## A table of lattice parameter c and minimum optical phonon frequency for crystals of the NiAs type

SIESTA 5.4.2 calculations at the LDA level supplied the lattice parameter c and minimum optical phonon frequency of the 9 crystals of the NiAs type collected here.

\begin{tabular}{lrr}
\hline
crystal & c (Å) & min. optical phonon at Γ (cm⁻¹) \\
\hline
TiAs & 6.07 & 194 \\
SiC & 4.72 & 184 \\
MgS & 6.11 & 179 \\
NiS & 5.05 & 101 \\
CuS & 5.15 & 98 \\
PdS & 5.64 & 97 \\
PtSn & 5.40 & 79 \\
PtGe & 5.34 & 57 \\
PtSb & 5.42 & 55 \\
\hline
\end{tabular}

Of all the crystals listed, TiAs has the highest minimum optical phonon frequency (194 cm⁻¹) and PtSb the lowest minimum optical phonon frequency (55 cm⁻¹). Set against each other, the minimum optical phonon frequencies and lattice parameters c of these crystals scatter without a clear pattern. Among the 3 crystals that contain platinum, the mean minimum optical phonon frequency is 64 cm⁻¹, compared with 142 cm⁻¹ among the others.